Below you'll find minimum direct gaps of 9 crystals that contain phosphorus, as calculated with HSE06 in Quantum ESPRESSO. Structures came from an earlier relaxation with r2SCAN. Mean atomic masses are taken from the formulas rather than calculated.

| crystal | structure | minimum direct gap (eV) | mean atomic mass (u) |
|---|---|---|---|
| BPO4 | I-4 | 9.7 | 17.63 |
| BP | zinc blende | 4.4 | 20.89 |
| Ca3P2 | P-3m1 | 2.7 | 36.44 |
| LiZnP | half-Heusler | 2.5 | 34.43 |
| CaZn2P2 | P-3m1 | 1.8 | 46.56 |
| Sr2AuP | Heusler | 1.3 | 100.80 |
| KCdP | P4/nmm | 1.2 | 60.83 |
| CdP4 | P2_1/c | 1.2 | 47.26 |
| NaSrP | P4/nmm | 0.9 | 47.19 |

BPO4 has the largest minimum direct gap here (9.7 eV), and NaSrP the smallest (0.9 eV). In general, a higher mean atomic mass goes with a smaller minimum direct gap in this table. Not every crystal follows the trend. For Sr2AuP the mean atomic mass is 100.80 u, higher than the 47.19 u of NaSrP, and still its minimum direct gap (1.3 eV) is larger than that of NaSrP (0.9 eV).